Elastic constant C11, Young's modulus, density of states near the Fermi level and elastic constant C12 of elemental crystals

The values in the table were obtained from r2SCAN+D3(BJ) calculations in VASP 6.6.1 and cover the elastic constant C11, Young's modulus, density of states near the Fermi level and elastic constant C12 of 6 elemental crystals.

```
crystal,structure,C11 (GPa),Young's modulus (GPa),DOS within 0.2 eV of the Fermi level (states/eV per atom),C12 (GPa)
K,bcc,4.19,3.60,0.69,3.33
Au,fcc,184.01,63.01,0.27,159.08
Al,hcp,152.02,89.82,0.38,69.41
Ag,fcc,138.16,92.26,0.25,103.05
Al,fcc,153.36,125.29,0.35,69.56
Be,hcp,344.56,360.96,0.06,29.98
```

Of the crystals in the table, K had the highest density of states near the Fermi level, at 0.69 states/eV per atom, and Be the lowest density of states near the Fermi level, at 0.06 states/eV per atom. The density of states near the Fermi level and the Young's modulus mostly ran in opposite directions: crystals with a higher density of states near the Fermi level generally showed a lower Young's modulus. Comparing Al (hcp) with Au went against the tendency: the density of states near the Fermi level of Al (hcp) was higher (0.38 states/eV per atom against 0.27 states/eV per atom), yet its Young's modulus was higher (89.82 GPa against 63.01 GPa).